We calculated the change in volume per atom and maximum gap near the Fermi level of 14 point defects in crystals that contain oxygen with PBE, using the unnamed plane-wave code, and the results are collected in the table.

```
crystal     crystal structure                                                               defect  change in volume (%)  max. gap near the Fermi level (eV)
Y2O3                     C2/m                                           Cl-doped, cell of 30 atoms                 2.973                                3.70
W3MoO12                    P4                                           Nb-doped, cell of 32 atoms                 2.730                                0.29
Si3Se2O4                   C2                                           Sb-doped, cell of 27 atoms                 2.437                                0.83
Si2GeO6                    C2                                                             12.5% Ga                 2.061                                4.21
HfSn3O8                  C2/m                                                              12.5% N                 1.869                                0.89
SnSiO4                   Cmmm                                                             12.5% Ga                 1.737                                1.79
SiO2                       P1                                           Al-doped, cell of 48 atoms                 1.499                                5.43
Li4SiO4                   P-1                                            N-doped, cell of 36 atoms                 1.119                                3.46
La2O3                  P6/mmm                                            N-doped, cell of 30 atoms                 0.784                                0.75
BaSnP2O8                 C2/m                                                             12.5% Si                 0.777                                3.59
Ba2SrZr3O9             P4/mmm                                           La-doped, cell of 30 atoms                -0.062                                3.19
MgZnO2                   Cmmm  Al-doped, +1.6% biaxial strain in the (001) plane, cell of 32 atoms                -0.075                                1.90
Ag4SO                   P-43m                                            N-doped, cell of 24 atoms                -0.832                                0.67
ZrHfSiGeO8                I-4                                            V-doped, cell of 48 atoms                -1.666                                0.85
```

- Of all the crystals listed, Cl-doped Y2O3 has the largest change in volume per atom (2.973 %) and V-doped ZrHfSiGeO8 the smallest (-1.666 %).
- Between the change in volume per atom and the maximum gap near the Fermi level there is no clear relation in this table.
- A close match in change in volume per atom does not guarantee one in maximum gap near the Fermi level. N-doped La2O3 and BaSnP2O8 with 12.5% Si, at 0.784 % and 0.777 %, have maximum gaps near the Fermi level of 0.75 eV and 3.59 eV.